Crystals of four elements: density, effective electron mass, band gap and effective hole mass

The table lists the density, effective electron mass, band gap and effective hole mass of 8 crystals of four elements. All values were calculated with vdW-DF-C09 in SIESTA.

| crystal | density (g/cm³) | electron mass (mₑ) | band gap (eV) | hole mass (mₑ) |
|---|---|---|---|---|
| Cs3Sn2PbBr9 (P-3m1) | 4.5 | 0.11 | 0.549 | 0.1 |
| Al2CuAsSe2 (I-4m2) | 4.3 | 0.14 | 0.760 | 0.3 |
| Na2NbSbO6 (R-3) | 5.0 | 0.48 | 2.135 | 3.3 |
| AlGaIn2O6 (P-6m2) | 6.1 | 0.22 | 1.591 | 1.7 |
| Ga6SbAsP4 (C222) | 4.6 | 0.07 | 0.712 | 0.1 |
| LiIn2AgTe4 (I-4) | 5.3 | 0.10 | 0.811 | 0.3 |
| Li2SbPO6 (R-3) | 4.8 | 0.65 | 1.950 | 2.5 |
| Al7InAs3P5 (Cm) | 3.2 | 0.34 | 1.409 | 0.3 |

The table shows a tendency. A larger effective hole mass usually comes with a larger band gap.